## Calculated values of elastic constant C44 and density, crystals that contain phosphorus

The table lists the elastic constant C44 and density of 13 crystals that contain phosphorus, calculated with SevenNet-0 in SevenNet.

| crystal | structure | C44 (GPa) | density (g/cm³) |
|---|---|---|---|
| Ba3P | P6_3/mcm | 0.00 | 3.016 |
| Hf2PC | R3m | 11.02 | 8.596 |
| Al2In4Sb5P | P3m1 | 12.62 | 4.918 |
| In3TlP4 | P3m1 | 20.43 | 5.152 |
| Al2GaIn2P5 | R3m | 25.88 | 3.676 |
| Li2Cd2PN | R3m | 27.45 | 4.871 |
| Ga2CuPSe2 | I-4m2 | 29.99 | 4.946 |
| Ga2InP3 | I-4m2 | 31.42 | 4.269 |
| Al2AsP | R3m | 31.64 | 3.001 |
| MgSiP2 | I-42d | 32.92 | 2.239 |
| GaBP2 | R3m | 34.09 | 3.784 |
| Hf2P | P-62m | 67.04 | 11.909 |
| Zr4Hf2P5C | P3m1 | 99.78 | 7.071 |

No consistent trend links the elastic constant C44 to the density across these crystals. The 3 crystals that contain hafnium have a mean elastic constant C44 of 59.28 GPa, against 24.64 GPa for the others. Of the crystals in the table, Zr4Hf2P5C has the highest elastic constant C44, at 99.78 GPa, and Ba3P has the lowest elastic constant C44, at 0.00 GPa.